For 10 crystals that contain platinum, the table lists the bulk modulus and Debye temperature as computed with PBE. I ran all calculations in VASP 6.6.1.

```
crystal         structure  bulk modulus (GPa)  elastic Debye temperature (K)
CsRbPtCl6           F-43m                 9.9                            127
NiPtRh2Pb8           P422                75.2                            165
DyPtBi       half-Heusler                75.5                            178
Rb4PdPtC4            C2/m                33.2                            207
NbAl3Pt2           Pmc2_1               159.6                            261
LiPt            CsCl type               110.4                            270
PtSi            NiAs type               180.6                            288
NiCu2Pt              C2/m               182.2                            336
FeNi2Pt              Pmmm               200.8                            358
Ti4Ni3PtSi4         P-43m               158.4                            495
```

A higher bulk modulus mostly goes along with a higher Debye temperature in this set. Compare PtSi and Ti4Ni3PtSi4. The bulk modulus of PtSi is higher (180.6 GPa against 158.4 GPa), but its Debye temperature is lower (288 K against 495 K), contrary to the tendency. In terms of Debye temperature, Ti4Ni3PtSi4 (495 K) and CsRbPtCl6 (127 K) mark the two ends of the set.